Tabulated band gap and volume per atom of crystals that contain sulfur

The table below lists the band gap and volume per atom of 8 crystals that contain sulfur, as calculated with r2SCAN+D3(BJ) in GPAW 26.7.0. The values of mean atomic mass were taken from the formulas and are not outputs of the calculations.

| crystal | structure | mean atomic mass (u) | band gap (eV) | volume per atom (Å³) |
|---|---|---|---|---|
| Bi2S3 | R-3m | 102.83 | 0.973 | 26.05 |
| BiSCl | Pnma | 92.16 | 2.139 | 25.65 |
| P4S5 | P2_1/m | 31.58 | 2.483 | 22.71 |
| GaS | R-3m | 50.89 | 1.978 | 21.69 |
| PtTeS | P3m1 | 118.25 | 0.000 | 20.66 |
| HfMoS4 | P-6m2 | 67.11 | 0.000 | 19.89 |
| ZrMoS4 | Cm | 52.57 | 0.000 | 19.65 |
| CuS | P6_3/mmc | 47.80 | 0.000 | 16.59 |

In general, crystals with a larger band gap also have a larger volume per atom, although the relation is not strict. This does not hold for P4S5 and Bi2S3. The band gap is 2.483 eV for P4S5 and 0.973 eV for Bi2S3, whereas the volume per atom is 22.71 Å³ for P4S5 and 26.05 Å³ for Bi2S3, so that the volume per atom of P4S5 is smaller.